Calculations with r2SCAN in VASP supply the band gap, mean nearest-neighbour distance and formation energy of the 10 crystals that contain gallium shown below.

```
crystal               band gap (eV)  mean nearest-neighbour distance (Å)  formation energy (eV/atom)
GaSb (I-4m2)                    0.0                                2.843                       0.067
Ga3InTl4Se8 (P-42m)             0.9                                2.665                      -0.675
GaAuHg2Se3S (Cm)                0.0                                2.443                      -0.322
AlGaPN (Pmm2)                   0.0                                2.066                      -0.628
Ga5Sb4N (Imm2)                  0.0                                2.385                      -0.101
GaIn4BSb6 (Cm)                  0.0                                2.635                      -0.025
Ga2SbAs (P-6m2)                 0.0                                2.693                       0.034
Al2GaIn5Sb2N6 (Pm)              0.0                                2.115                      -0.388
AlGa6InSb6As2 (Imm2)            0.0                                2.595                      -0.236
Al2Ga3InN6 (P31m)               2.6                                1.931                      -0.917
```

The mean nearest-neighbour distance ranges from 1.931 Å for Al2Ga3InN6 to 2.843 Å for GaSb. Taken as a whole, the table shows a larger mean nearest-neighbour distance for crystals whose formation energy is higher. An exception is found in Ga5Sb4N and Ga3InTl4Se8. The formation energy of Ga5Sb4N is higher (-0.101 eV/atom against -0.675 eV/atom), but its mean nearest-neighbour distance, at 2.385 Å, is smaller than that of Ga3InTl4Se8, at 2.665 Å.

Calculations of this kind do not show whether all of these crystals can be made, and some of them exist only on paper.